The values of work function, surface energy and band gap below were calculated, not measured. They cover 18 films that contain magnesium and were obtained with PBE in VASP.

```json
[
  {"crystal": "MgCd2O3(10-10)", "crystal structure": "P-3m1", "film": "8.4 Å", "work function (eV)": 5.11, "surface energy (J/m²)": 1.63, "band gap (eV)": 0.00},
  {"crystal": "MgAg2(110)", "crystal structure": "C2/m", "film": "11.9 Å", "work function (eV)": 3.78, "surface energy (J/m²)": 0.87, "band gap (eV)": 0.00},
  {"crystal": "Mg2Sn2As3(11-20)", "crystal structure": "R3m", "film": "10.1 Å", "work function (eV)": 4.18, "surface energy (J/m²)": 0.34, "band gap (eV)": 0.00},
  {"crystal": "EuMg(110)", "crystal structure": "CsCl type", "film": "11.3 Å", "work function (eV)": 2.94, "surface energy (J/m²)": 0.62, "band gap (eV)": 0.00},
  {"crystal": "Li3Mg2(100)", "crystal structure": "C2/m", "film": "14.4 Å", "work function (eV)": 3.64, "surface energy (J/m²)": 0.78, "band gap (eV)": 0.00},
  {"crystal": "Li2MgZnAg4(10-10)", "crystal structure": "R-3m", "film": "5.3 Å", "work function (eV)": 3.76, "surface energy (J/m²)": 0.80, "band gap (eV)": 0.00},
  {"crystal": "MgCu2O3(010)", "crystal structure": "Pmmn", "film": "14.3 Å", "work function (eV)": 5.47, "surface energy (J/m²)": 1.19, "band gap (eV)": 0.00},
  {"crystal": "MgW(100)", "crystal structure": "Cmmm", "film": "11.8 Å", "work function (eV)": 3.61, "surface energy (J/m²)": 1.83, "band gap (eV)": 0.00},
  {"crystal": "MgAl(10-10)", "crystal structure": "R-3m", "film": "9.6 Å", "work function (eV)": 3.69, "surface energy (J/m²)": 0.71, "band gap (eV)": 0.00},
  {"crystal": "Mg6SiGe2(100)", "crystal structure": "Immm", "film": "6.8 Å", "work function (eV)": 4.10, "surface energy (J/m²)": 0.83, "band gap (eV)": 0.00},
  {"crystal": "MgIn5(10-10)", "crystal structure": "P-62m", "film": "20.2 Å", "work function (eV)": 3.88, "surface energy (J/m²)": 0.34, "band gap (eV)": 0.00},
  {"crystal": "Mg5Au(10-10)", "crystal structure": "R32", "film": "7.7 Å", "work function (eV)": 3.63, "surface energy (J/m²)": 0.64, "band gap (eV)": 0.00},
  {"crystal": "MgCu2SnSe4(100)", "crystal structure": "C2/m", "film": "6.3 Å", "work function (eV)": 5.45, "surface energy (J/m²)": 0.28, "band gap (eV)": 0.00},
  {"crystal": "MgHg2(110)", "crystal structure": "I4/mmm", "film": "11.1 Å", "work function (eV)": 4.00, "surface energy (J/m²)": 0.27, "band gap (eV)": 0.00},
  {"crystal": "Mg3Au(0001)", "crystal structure": "P6_3/mmc", "film": "12.8 Å", "work function (eV)": 3.32, "surface energy (J/m²)": 0.87, "band gap (eV)": 0.00},
  {"crystal": "MgIn2N2(11-20)", "crystal structure": "R-3m", "film": "5.0 Å", "work function (eV)": 4.18, "surface energy (J/m²)": 1.14, "band gap (eV)": 0.00},
  {"crystal": "Mg2Zn(10-10)", "crystal structure": "P-62m", "film": "4.6 Å", "work function (eV)": 3.72, "surface energy (J/m²)": 0.76, "band gap (eV)": 0.00},
  {"crystal": "Ca2LiMg(110)", "crystal structure": "Heusler", "film": "8.4 Å", "work function (eV)": 2.91, "surface energy (J/m²)": 0.51, "band gap (eV)": 0.00}
]
```

The highest surface energy belongs to MgW(100). The lowest belongs to MgHg2(110). No clear pattern links the work function to the surface energy in this set. With a work function of 5.47 eV, MgCu2O3(010) nearly matches MgCu2SnSe4(100) at 5.45 eV. The surface energy is 1.19 J/m² for MgCu2O3(010) but 0.28 J/m² for MgCu2SnSe4(100).